Crystals of space group R3 and their effective electron mass, minimum direct gap and mean nearest-neighbour distance

This table holds the effective electron mass, minimum direct gap and mean nearest-neighbour distance of 15 crystals of space group R3. The numbers come from r2SCAN calculations run in VASP.

```
crystal     electron mass (mₑ)  minimum direct gap (eV)  mean nearest-neighbour distance (Å)
Cd3SeS2                   0.13                     1.37                                 2.56
Al2Se3                    0.21                     1.68                                 2.35
Al2Hg3S6                  0.22                     1.50                                 2.34
Ag3SBr                    0.22                     1.32                                 2.58
LuAlGa2S6                 0.26                     1.62                                 2.38
ZnCdSiGeO6                0.28                     3.36                                 1.87
ScAlIn2O6                 0.33                     3.23                                 1.99
Al5BN6                    0.35                     5.13                                 1.76
Si3Ge3N8                  0.36                     3.69                                 1.76
CsKSnH6O6                 0.43                     4.36                                 1.30
ScAl2GaS6                 0.53                     2.04                                 2.40
K6NbSbSe8                 0.62                     1.89                                 2.77
KNaNb2O6                  0.80                     2.80                                 2.04
Li7BiO6                   0.81                     2.79                                 1.93
BaScNbPbO6                0.88                     3.24                                 2.14
```

Crystals with a larger mean nearest-neighbour distance tend to have a smaller minimum direct gap. Take ScAl2GaS6 and Al2Hg3S6. The mean nearest-neighbour distance of ScAl2GaS6 is larger (2.40 Å vs. 2.34 Å), but its minimum direct gap is larger (2.04 eV vs. 1.50 eV). This goes against the trend.